## Computed formation energy, mean nearest-neighbour distance and density for a set of crystals of space group C2/m

Calculations with MACE-MPA-0+D3(BJ) in MACE 0.3.16 give the formation energy, mean nearest-neighbour distance and density of the 7 crystals of space group C2/m listed below.

```json
[
  {"crystal": "TaAs2", "formation energy (eV/atom)": -0.537, "mean nearest-neighbour distance (Å)": 2.5906, "density (g/cm³)": 10.4},
  {"crystal": "Y2ScCu3O6", "formation energy (eV/atom)": -2.483, "mean nearest-neighbour distance (Å)": 1.9311, "density (g/cm³)": 4.8},
  {"crystal": "Mg2P2O7", "formation energy (eV/atom)": -2.781, "mean nearest-neighbour distance (Å)": 1.6280, "density (g/cm³)": 3.1},
  {"crystal": "TaAlO4", "formation energy (eV/atom)": -3.127, "mean nearest-neighbour distance (Å)": 1.8749, "density (g/cm³)": 6.3},
  {"crystal": "Ce3TiO8", "formation energy (eV/atom)": -3.431, "mean nearest-neighbour distance (Å)": 2.1970, "density (g/cm³)": 6.7},
  {"crystal": "Ce3ZrO8", "formation energy (eV/atom)": -3.635, "mean nearest-neighbour distance (Å)": 2.2775, "density (g/cm³)": 6.9},
  {"crystal": "Ce3HfO8", "formation energy (eV/atom)": -3.667, "mean nearest-neighbour distance (Å)": 2.2610, "density (g/cm³)": 7.9}
]
```

The formation energy ranges from -3.667 eV/atom for Ce3HfO8 to -0.537 eV/atom for TaAs2. In this table, the formation energy and the density show no clear relation.